## Computed mean nearest-neighbour distance, lattice parameter c and Fermi velocity for crystals of the CdI2 type

Listed below are the mean nearest-neighbour distance, lattice parameter c and Fermi velocity of 6 crystals of the CdI2 type, as calculated with SCAN in VASP 6.6.1.

<table>
<tr><th>crystal</th><th>mean nearest-neighbour distance (Å)</th><th>c (Å)</th><th>mean Fermi velocity (×10⁵ m/s)</th></tr>
<tr><td>Al2Ga</td><td>2.842</td><td>7.025</td><td>14.183</td></tr>
<tr><td>Al2Si</td><td>2.718</td><td>6.620</td><td>13.717</td></tr>
<tr><td>Al2In</td><td>2.896</td><td>7.341</td><td>13.691</td></tr>
<tr><td>WMo2</td><td>2.720</td><td>2.727</td><td>8.177</td></tr>
<tr><td>PdTe2</td><td>2.700</td><td>5.063</td><td>7.008</td></tr>
<tr><td>Co2Pd</td><td>2.470</td><td>6.219</td><td>3.895</td></tr>
</table>

Values of the mean nearest-neighbour distance range from 2.470 Å for Co2Pd to 2.896 Å for Al2In. A broad positive relation between Fermi velocity and mean nearest-neighbour distance is seen: the crystals with a higher Fermi velocity mostly show a larger mean nearest-neighbour distance. One deviation is seen for Al2Ga compared with Al2In: the Fermi velocity is higher for Al2Ga (14.183 ×10⁵ m/s) than for Al2In (13.691 ×10⁵ m/s), whereas the mean nearest-neighbour distance of Al2Ga (2.842 Å) is smaller than that of Al2In (2.896 Å).